**Maximum atomic spin moment and maximum gap near the Fermi level of point defects in crystals that contain silicon**

Calculations with RPBE in SIESTA were carried out for 12 point defects in crystals that contain silicon, and the resulting maximum atomic spin moment and maximum gap near the Fermi level are collected in the table. The structures used were not relaxed with the present method but had been relaxed earlier with PBEsol.

```
crystal     crystal structure                                      defect  max. spin moment of an atom (μB)  max. gap near the Fermi level (eV)
SiO2                   P3_221           Cu interstitial, cell of 28 atoms                             0.292                                1.83
La2SiO5                P2_1/c                  In-doped, cell of 32 atoms                             0.337                                3.88
HfSiO4                   Cmmm                Si vacancy, cell of 23 atoms                             0.555                                2.64
Si4GeSnN8                  P1                  Ga-doped, cell of 28 atoms                             0.171                                2.59
ZrHfSi2O8               I-4m2                  Sb-doped, cell of 36 atoms                             0.338                                1.90
Ca3SiO5                   R3m                   N-doped, cell of 27 atoms                             0.633                                3.82
TiSi2O6                  C222                  Ta-doped, cell of 36 atoms                             0.822                                3.32
Si3N4                   I-43d                 N vacancy, cell of 27 atoms                             0.197                                1.77
Si3Ge3N8                   Pm  Ge vacancy (site 2 of 3), cell of 27 atoms                             0.892                                2.40
MgSiN2                    R3m                                     7.14% C                             0.480                                0.61
TiSiGeSnO8               Imm2                   N-doped, cell of 36 atoms                             0.839                                1.19
Si2GeN4                P2_1/m                   C-doped, cell of 28 atoms                             0.725                                2.56
```

No consistent tendency linking maximum atomic spin moment to maximum gap near the Fermi level can be made out from these data. Similar maximum atomic spin moment does not mean similar maximum gap near the Fermi level here: In-doped La2SiO5 and Sb-doped ZrHfSi2O8 are at 0.337 μB and 0.338 μB in maximum atomic spin moment, but at 3.88 eV and 1.90 eV in maximum gap near the Fermi level. Of all entries, the Ge vacancy in Si3Ge3N8 has the largest maximum atomic spin moment, at 0.892 μB, while Ga-doped Si4GeSnN8 has the smallest maximum atomic spin moment, at 0.171 μB.